In the unnamed code, with PBEsol, the shortest interatomic distance, volume per atom and density were calculated for 14 crystals of space group Pm-3m, and the table reports the results. The mean atomic mass is not a calculated result but follows from the formula.

| crystal | mean atomic mass (u) | shortest distance (Å) | volume per atom (Å³) | density (g/cm³) |
|---|---|---|---|---|
| SrB6 | 21.8 | 1.69 | 10.4 | 3.49 |
| ZnCo3C | 50.8 | 1.84 | 10.0 | 8.44 |
| Ni3CuN | 50.7 | 1.84 | 10.0 | 8.42 |
| Mn3GaN | 49.7 | 1.86 | 10.3 | 8.00 |
| Mn3GaC | 49.3 | 1.88 | 10.6 | 7.70 |
| Ti3AlN | 36.9 | 2.04 | 13.6 | 4.49 |
| Ca3SbN | 51.2 | 2.40 | 22.2 | 3.84 |
| Sr3AsN | 70.4 | 2.52 | 25.6 | 4.56 |
| Sr3SbN | 79.7 | 2.57 | 27.0 | 4.90 |
| Pd | 106.4 | 2.57 | 16.9 | 10.46 |
| Sr3BiN | 97.2 | 2.59 | 27.6 | 5.84 |
| Ca3P2 | 36.4 | 2.62 | 28.8 | 2.10 |
| Ag | 107.9 | 2.69 | 19.4 | 9.26 |
| Ba3PtC | 123.8 | 2.69 | 31.2 | 6.58 |

For Sr3AsN 2.52 Å, Sr3SbN 2.57 Å, Sr3BiN 2.59 Å, which differ only in one element taken further down its group, the shortest interatomic distance goes up at each step. In general, a larger shortest interatomic distance goes with a larger volume per atom in this table. Compare Ag and Sr3SbN. Although the shortest interatomic distance of Ag is larger (2.69 Å against 2.57 Å), its volume per atom (19.4 Å³) is smaller than the 27.0 Å³ of Sr3SbN. Another exception is Pd compared with Ca3SbN. Although the shortest interatomic distance of Pd is larger (2.57 Å versus 2.40 Å), its volume per atom (16.9 Å³) is smaller than that of Ca3SbN (22.2 Å³). With a shortest interatomic distance of 2.57 Å for Pd and 2.59 Å for Sr3BiN, the two are almost alike in this respect, while their volumes per atom of 16.9 Å³ and 27.6 Å³ differ clearly.